The table below lists mean nearest-neighbour distance and surface energy for 8 films that contain zinc, calculated with PET-OMAD-S+D3(BJ) in UPET.

| crystal | crystal structure | film | mean nearest-neighbour distance (Å) | surface energy (J/m²) |
|---|---|---|---|---|
| Mg3ZnO4(010) | C2/m | 6.0 Å | 1.997 | 2.560 |
| ZnGeN2(010) | P2_1/c | 15.9 Å | 1.864 | 1.738 |
| MgZn3O4(010) | Cm | 6.6 Å | 1.899 | 1.466 |
| ZnBeCdSe3(11-20) | P3m1 | 5.9 Å | 2.316 | 0.601 |
| ZnCdF4(010) | Cmmm | 14.0 Å | 2.059 | 0.585 |
| ZnSe(11-20) | wurtzite | 4.0 Å | 2.364 | 0.561 |
| ZnCdSe2(010) | Cm | 10.3 Å | 2.448 | 0.552 |
| ZnCdHgS3(010) | Imm2 | 4.0 Å | 2.346 | 0.533 |

Mean nearest-neighbour distance ranges from 1.864 Å for ZnGeN2(010) to 2.448 Å for ZnCdSe2(010). There is an inverse tendency between surface energy and mean nearest-neighbour distance. Where the surface energy is higher, the mean nearest-neighbour distance is mostly smaller. Mg3ZnO4(010) and ZnGeN2(010) do not fit the tendency. The surface energy of Mg3ZnO4(010) is higher (2.560 J/m² against 1.738 J/m²), while its mean nearest-neighbour distance is larger (1.997 Å against 1.864 Å).